### Volume per atom, Young's modulus and Debye temperature for a set of crystals of space group C2/m that contain palladium

Calculations with LAMMPS at the EAM level have now been completed for 12 crystals of space group C2/m that contain palladium, and the table gives their volume per atom, Young's modulus and Debye temperature.

```
crystal	volume per atom (Å³)	Young's modulus (GPa)	elastic Debye temperature (K)
Fe2CoNi4Pd	11.731	156	374
Ni3Pd	12.016	159	361
FeNi4Pd2	12.266	125	315
Fe3Pd	12.607	121	320
Fe4NiPd2Pt	12.681	139	306
FeCo2Pd2	12.837	137	321
Fe2PdPt	12.864	147	287
FePd	13.261	144	323
FePd3	13.992	152	311
AgAuPd2	15.732	108	227
AgAu3Pd4	15.797	105	214
AgAu3Pd2	16.121	101	202
```

At 16.121 Å³, the volume per atom of AgAu3Pd2 is the largest in the set, while Fe2CoNi4Pd comes lowest with 11.731 Å³. Where the volume per atom is larger, the Debye temperature is usually lower. The trend does not hold for FePd and FeNi4Pd2. Although FePd has the larger volume per atom (13.261 Å³ against 12.266 Å³), its Debye temperature is higher: 323 K against 315 K. Taking the 3 crystals that contain gold separately, their mean volume per atom is 15.883 Å³, and that of the others 12.695 Å³.